## Calculated densities of crystals with the rock-salt structure

The following table summarises calculated densities for 9 crystals with the rock-salt structure, obtained with BEEF-vdW in VASP. The mean atomic mass given in the table is not a calculated result but follows directly from the chemical formula.

| crystal | density (g/cm³) | mean atomic mass (u) |
|---|---|---|
| CdO | 7.7 | 64.2 |
| GaP | 4.8 | 50.3 |
| ZnSe | 6.0 | 72.2 |
| MgO | 3.5 | 20.2 |
| YN | 5.8 | 51.5 |
| PtS | 11.5 | 113.6 |
| NiSi | 5.4 | 43.4 |
| AlTe | 5.0 | 77.3 |
| TaC | 14.3 | 96.5 |

The density ranges from 3.5 g/cm³ for MgO to 14.3 g/cm³ for TaC. On the whole, the mean atomic mass follows the density, with crystals of higher density mostly showing a higher mean atomic mass. A counterexample is provided by CdO, whose density of 7.7 g/cm³ is higher than the 5.0 g/cm³ of AlTe, while its mean atomic mass of 64.2 u is lower than that of AlTe, which is 77.3 u. The lower density of AlTe compared with CdO comes from the larger room its atoms take up, with a volume per atom of 25.60 Å³ against 13.92 Å³. This outweighs the higher mean atomic mass of AlTe, since density is mean atomic mass divided by volume per atom.